The following table gives the surface energy and mean nearest-neighbour distance for 12 films with (110) faces. These values come from r2SCAN calculations carried out in the unnamed code.

```
crystal        crystal structure    film  surface energy (J/m²)  mean nearest-neighbour distance (Å)
GeN2(110)                   Pa-3   5.0 Å                    2.6                                 1.54
WSnO4(110)                I4_1md   4.8 Å                   -0.2                                 1.83
NbN(110)             zinc blende   6.7 Å                    0.7                                 1.99
Hf2TiC3(110)              I4/mmm   9.0 Å                    1.8                                 2.20
Zr2AsN(110)               P4/mmm  10.1 Å                   -0.3                                 2.30
FeNi(110)                 P4/mmm   8.7 Å                    2.6                                 2.48
Al2NiRu(110)              P4/mmm  12.6 Å                    2.2                                 2.49
BeSnSb2(110)               I-42d  14.9 Å                    0.7                                 2.54
Sc5As4Se(110)               I4/m  18.1 Å                    1.2                                 2.65
BaSrSi4(110)              C222_1  20.0 Å                    0.9                                 2.67
TiMo8(110)                I4/mmm  13.3 Å                    3.0                                 2.67
PdPt2(110)                I4/mmm   7.8 Å                    1.9                                 2.73
```

Across these crystals, the surface energy does not follow the mean nearest-neighbour distance in any clear way. Although their mean nearest-neighbour distance is almost equal, at 2.65 Å for Sc5As4Se(110) and 2.67 Å for TiMo8(110), the two differ clearly in surface energy: 1.2 J/m² against 3.0 J/m². The largest mean nearest-neighbour distance in the set belongs to PdPt2(110), at 2.73 Å, while GeN2(110) has the smallest mean nearest-neighbour distance, at 1.54 Å.